## Distance to the site's neighbours and change in volume per atom of tin-doped crystals

Here we give the distance to the site's neighbours and change in volume per atom of 11 tin-doped crystals. The values come from PET-OMAD-S calculations in UPET.

| crystal | crystal structure | defect | mean distance to neighbours (Å) | change in volume (%) |
|---|---|---|---|---|
| Al4CuPt | I422 | Sn-doped, cell of 24 atoms | 3.0565 | 2.00 |
| ZrAl3 | I4/mmm | Sn-doped, cell of 40 atoms | 2.9315 | 0.90 |
| MgAlAu2 | P6_3/mmc | Sn-doped, cell of 32 atoms | 2.7533 | 1.67 |
| AlTlAsP | Pmm2 | Sn-doped, cell of 32 atoms | 2.7017 | 2.21 |
| InCuSe2 | P-4m2 | Sn-doped, cell of 32 atoms | 2.6670 | 0.60 |
| PdSbS | P2_13 | Sn-doped, cell of 24 atoms | 2.6168 | -0.39 |
| AlGa5Sb6 | P3m1 | Sn-doped, cell of 36 atoms | 2.6085 | 0.13 |
| Ga2CuAsSe2 | I-4m2 | Sn-doped, cell of 54 atoms | 2.5120 | 1.12 |
| GaAlP2 | P3m1 | Sn-doped, cell of 36 atoms | 2.4990 | 1.11 |
| CoNi3Si8 | Pm-3m | Sn-doped, cell of 24 atoms | 2.4382 | 3.43 |
| Ba2TiNbO6 | P4/mmm | Sn-doped, cell of 40 atoms | 2.0705 | 1.45 |

The distance to the site's neighbours is largest for Sn-doped Al4CuPt (3.0565 Å) and smallest for Sn-doped Ba2TiNbO6 (2.0705 Å). Knowing the change in volume per atom of a crystal here does not tell us much about its distance to the site's neighbours. The mean distance to the site's neighbours is 2.7584 Å for the 6 crystals that contain aluminium, and 2.4609 Å for the rest.